Computed minimum direct gaps of crystals of space group P-4m2 that contain arsenic

The following table collects the calculated minimum direct gaps of 8 crystals of space group P-4m2 that contain arsenic. The calculations were carried out in GPAW 26.7.0 at the rSCAN level. All calculations use structures relaxed beforehand with PBEsol. No calculation enters the mean atomic mass, which is given by the formula of each crystal.

```
crystal	mean atomic mass (u)	minimum direct gap (eV)
Al4AsP3	34	1.82
Al2AsP	40	1.80
Ga2AsP	61	1.61
Al4Sb3As	69	1.24
AlInAs2	73	1.18
GaInAs2	84	0.32
In2AsP	84	0.54
Al4Bi3As	101	0.37
```

The minimum direct gap and the mean atomic mass tend to move in opposite directions across the table. A counterexample is provided by Al4Bi3As and GaInAs2. The minimum direct gap is 0.37 eV for Al4Bi3As and 0.32 eV for GaInAs2, so that of Al4Bi3As is larger. The mean atomic mass is 101 u for Al4Bi3As and 84 u for GaInAs2, so that of Al4Bi3As is higher.